### Formation energy, density, Young's modulus and volume per atom for a set of crystals that contain silicon

For each of 14 crystals that contain silicon, the table lists the formation energy, density, Young's modulus and volume per atom. These are computed values, obtained with SevenNet-l3i5 as implemented in SevenNet.

```
crystal	formation energy (eV/atom)	density (g/cm³)	Young's modulus (GPa)	volume per atom (Å³)
Si3Sn2Pb3 (Pm)	0.344	5.93	30	33.0
Si3Ge5Sn2 (I-4m2)	0.037	4.62	70	24.6
Cd2Si2SbAs3 (C2)	-0.070	4.95	47	26.3
CoNiMoSi6 (I4mm)	-0.386	5.03	115	14.0
CoNiSiGe (Pmn2_1)	-0.400	7.18	126	12.6
CoNiPtSi6 (Imm2)	-0.434	6.34	70	14.0
Si2TeS3 (C2)	-0.468	2.94	36	26.3
WMo3Si8 (Immm)	-0.476	7.07	248	13.6
SiGeAs2O (Cc)	-0.511	4.21	29	21.0
ZrTaSi4 (Amm2)	-0.536	6.73	185	15.8
ZrHfTi2Si4 (Pm)	-0.806	6.06	195	16.4
Si2CSO (Cc)	-0.880	2.35	100	16.4
Na4SiGeS4O2 (Cm)	-1.341	2.30	35	21.3
TiZn2SiO6 (P4/mmm)	-1.832	5.02	214	10.0
```

- The highest Young's modulus in the table belongs to WMo3Si8, at 248 GPa. The lowest belongs to SiGeAs2O, at 29 GPa.
- Crystals with a larger volume per atom mostly have a lower Young's modulus.
- Compare Cd2Si2SbAs3 with SiGeAs2O. The volume per atom of Cd2Si2SbAs3 is larger (26.3 Å³ against 21.0 Å³), while its Young's modulus is higher (47 GPa against 29 GPa), contrary to the tendency.